This screening covers 13 crystals of space group Pmmm. For each crystal, the density, formation energy and mean nearest-neighbour distance were computed at the LDA level using SIESTA 5.4.2.

```
crystal     density (g/cm³)  formation energy (eV/atom)  mean nearest-neighbour distance (Å)
CaCuSeO               4.718                     −1.1625                                2.252
Co3NiSi8              5.145                     −0.5922                                2.282
Co3PdSi8              5.404                     −0.5245                                2.300
Ti2NbVSe8             5.585                     −0.8274                                2.470
Cd2Ge2TeS3            5.885                     −0.4031                                2.701
Cd2Sn2TeS3            6.180                     −0.5062                                2.786
Co3PtSi8              6.307                     −0.5706                                2.302
Ge3SnTe4              6.523                     −0.1472                                2.964
Ti4Al2BiSb            6.844                     −0.2193                                2.802
NbVIr2O8              8.696                     −2.0763                                1.944
TaWO4                10.740                     −2.7598                                1.975
Ta3NbC4              13.113                     −0.7207                                2.204
Ta3W5                18.994                     −0.0988                                2.735
```

The mean nearest-neighbour distance of Ge3SnTe4 is the largest in this set, at 2.964 Å. At the other end, NbVIr2O8 has a mean nearest-neighbour distance of 1.944 Å. In this table, formation energy and mean nearest-neighbour distance mostly rise together. A few crystals may depart from this. Compare Co3NiSi8 with Ti2NbVSe8. The formation energy is −0.5922 eV/atom for Co3NiSi8 and −0.8274 eV/atom for Ti2NbVSe8. The mean nearest-neighbour distance, however, is 2.282 Å for Co3NiSi8 and 2.470 Å for Ti2NbVSe8, so that of Co3NiSi8 is smaller. In the series Co3NiSi8 2.282 Å, Co3PdSi8 2.300 Å, Co3PtSi8 2.302 Å, one element moves down its group. The mean nearest-neighbour distance rises at each step.